# Table of gap between filled and empty levels and maximum atomic spin moment for point defects in crystals that contain nitrogen

The table below lists the gap between filled and empty levels and maximum atomic spin moment of 9 point defects in crystals that contain nitrogen, all calculated with HISS in the unnamed code. These calculations start from structures that had already been relaxed with r2SCAN.

| crystal | crystal structure | defect | gap between filled and empty levels (eV) | max. spin moment of an atom (μB) |
|---|---|---|---|---|
| Si3N4 | P31c | Zn-doped, cell of 28 atoms | 1.3 | 0.589 |
| CdSiN2 | Pna2_1 | C-doped, cell of 32 atoms | 1.8 | 0.417 |
| MgCN2 | R-3m | far pair of Ge dopants, cell of 64 atoms | 1.4 | 0.097 |
| SiGe3Sn2N8 | R3m | Ge vacancy, cell of 27 atoms | 0.7 | 0.664 |
| AlN | wurtzite | far pair of Na dopants, cell of 48 atoms | 1.8 | 0.662 |
| CN | Pnnm | As-doped, cell of 32 atoms | 2.3 | 0.182 |
| Mg3BN3 | P4/mmm | Mg vacancy (4-fold site), cell of 55 atoms | 0.0 | 0.387 |
| CuPN2 | I-42d | 5% Ge | 1.1 | 0.163 |
| MgSiN2 | Pna2_1 | V-doped, cell of 32 atoms | 4.0 | 0.839 |

No clear trend links the maximum atomic spin moment to the gap between filled and empty levels in the data shown here. Looking at the gap between filled and empty levels, the values span from 0.0 eV for the Mg vacancy in Mg3BN3 to 4.0 eV for V-doped MgSiN2.